Calculations with UPET at the PET-MAD-S 1.6+D3(BJ) level furnish the formation energy and mean nearest-neighbour distance of the 11 crystals of space group Cm collected in the following table. It should be borne in mind that the mean atomic mass follows from the formula rather than from the calculations.

| crystal | formation energy (eV/atom) | mean nearest-neighbour distance (Å) | mean atomic mass (u) |
|---|---|---|---|
| AlB5PN5 | -1.0257 | 1.515 | 15.2 |
| In6Te2SeS3 | -0.6130 | 2.624 | 93.3 |
| Sn2SeS3 | -0.5543 | 2.593 | 68.8 |
| Al2In4AsPN4 | -0.3769 | 2.082 | 56.3 |
| GaInTeSe | -0.5312 | 2.610 | 97.8 |
| In2SeS | -0.7137 | 2.555 | 85.2 |
| Bi3SbTe6 | -0.2559 | 3.050 | 151.4 |
| GaInAs2 | -0.3868 | 2.492 | 83.6 |
| GaB5PN5 | -0.9991 | 1.517 | 18.7 |
| InB5PN5 | -0.9469 | 1.543 | 22.5 |
| Sc3AlInN5 | -1.6207 | 2.126 | 34.7 |

Of the crystals in the table, Bi3SbTe6 has the highest formation energy, at -0.2559 eV/atom, and Sc3AlInN5 the lowest, at -1.6207 eV/atom. There is a general tendency for the formation energy to be higher in those crystals whose mean atomic mass is higher. Compare In6Te2SeS3 with Al2In4AsPN4: the mean atomic mass is higher for In6Te2SeS3 (93.3 u, against 56.3 u), whereas the formation energy is lower (-0.6130 eV/atom, against -0.3769 eV/atom).